Point defects in crystals that contain bromine: change in volume per atom and distance to the site's neighbours

What follows is a table of 10 point defects in crystals that contain bromine. The change in volume per atom and distance to the site's neighbours given for each were calculated in MACE with MACE-MPA-0+D3(BJ).

```
crystal,crystal structure,defect,change in volume (%),mean distance to neighbours (Å)
BeBr2,Ibam,25% Se,-5.779,2.1984
TiBrN,Pmmn,12.5% S,-1.252,2.3250
K2PdBr4,P4/mmm,"Cl-doped, cell of 28 atoms",-0.966,2.3486
Mg2VBr6,P-31m,16.7% Se,-1.133,2.5280
CdHgI2Br2,P-4m2,"Se-doped, cell of 24 atoms",0.344,2.5744
Sr2BrN,R-3m,"O-doped, cell of 28 atoms",-0.439,2.6276
NiBr2,R-3m,14.3% In,3.799,2.6934
HgIBr,P-4m2,25% Te,2.204,2.7101
Mo2SBr2,Cmcm,"Te-doped, cell of 30 atoms",-0.551,2.7729
LaBr3,P6_3/m,"Cl-doped, cell of 24 atoms",-0.741,3.4001
```

The largest distance to the site's neighbours in the table belongs to Cl-doped LaBr3 (3.4001 Å), the smallest to BeBr2 with 25% Se (2.1984 Å). Crystals with a larger change in volume per atom tend to have a larger distance to the site's neighbours as well, though the rule is not without exceptions. Compare Se-doped CdHgI2Br2 with Cl-doped LaBr3. The change in volume per atom is 0.344 % for Se-doped CdHgI2Br2 and -0.741 % for Cl-doped LaBr3, so that of Se-doped CdHgI2Br2 is larger. Even so, the distance to the site's neighbours of Se-doped CdHgI2Br2, 2.5744 Å, is smaller than that of Cl-doped LaBr3, 3.4001 Å.